Computed values of mean nearest-neighbour distance and Fermi velocity for crystals that contain gallium

The mean nearest-neighbour distance and Fermi velocity of 7 crystals that contain gallium were obtained from r2SCAN calculations run in VASP 6.6.1, and the results are tabulated here.

| crystal | structure | mean nearest-neighbour distance (Å) | mean Fermi velocity (×10⁵ m/s) |
|---|---|---|---|
| GaAgC | half-Heusler | 2.3807 | 6.6 |
| GaFe3 | Fm-3m | 2.5069 | 2.9 |
| SrGaCu2 | R-3m | 2.6081 | 6.6 |
| NbGa2 | P6/mmm | 2.6407 | 4.6 |
| YGa2 | P6/mmm | 2.6653 | 6.9 |
| GaSb | P4/mmm | 2.6956 | 10.1 |
| GaInAs2 | R-3m | 2.7172 | 7.7 |

Where the Fermi velocity was higher, the mean nearest-neighbour distance was usually larger too. GaAgC and NbGa2 went against this. With a Fermi velocity of 6.6 ×10⁵ m/s, GaAgC exceeded NbGa2, at 4.6 ×10⁵ m/s, yet the mean nearest-neighbour distance of GaAgC was 2.3807 Å and thus smaller than the 2.6407 Å of NbGa2. Of the crystals in the table, GaInAs2 had the largest mean nearest-neighbour distance, at 2.7172 Å, and GaAgC the smallest, at 2.3807 Å.